**Young's modulus, longitudinal speed of sound and formation energy of crystals of space group P4/mmm, calculated values**

Using UPET 0.3.1 at the PET-OMat-S level, I obtained the Young's modulus, longitudinal speed of sound and formation energy of 10 crystals of space group P4/mmm, as listed below.

| crystal | Young's modulus (GPa) | longitudinal speed of sound (km/s) | formation energy (eV/atom) |
|---|---|---|---|
| In4NiAu | 70.0 | 3.3 | -0.19 |
| Sn2Pb2TeSe2S | 56.4 | 3.3 | -0.43 |
| CoCuSn4 | 62.8 | 3.5 | -0.02 |
| CrCuTe2 | 62.7 | 3.7 | 0.02 |
| Ni4CuAgSn2 | 81.7 | 4.3 | -0.09 |
| TaNbRu2 | 202.4 | 5.2 | -0.26 |
| NiAgRu2 | 191.0 | 5.2 | 0.52 |
| FePt | 363.8 | 5.3 | -0.23 |
| ScAlAs2 | 108.6 | 5.5 | -0.70 |
| MnFeNi6 | 236.8 | 5.9 | -0.11 |

Among these crystals, the Young's modulus of FePt is highest, at 363.8 GPa, while that of Sn2Pb2TeSe2S is lowest, at 56.4 GPa. Crystals with a higher Young's modulus mostly have a higher longitudinal speed of sound as well. One counterexample is In4NiAu compared with CrCuTe2. Its Young's modulus is higher (70.0 GPa versus 62.7 GPa), while its longitudinal speed of sound is lower (3.3 km/s versus 3.7 km/s). The mean Young's modulus is 67.0 GPa among the 3 crystals that contain tin and 176.5 GPa among the others.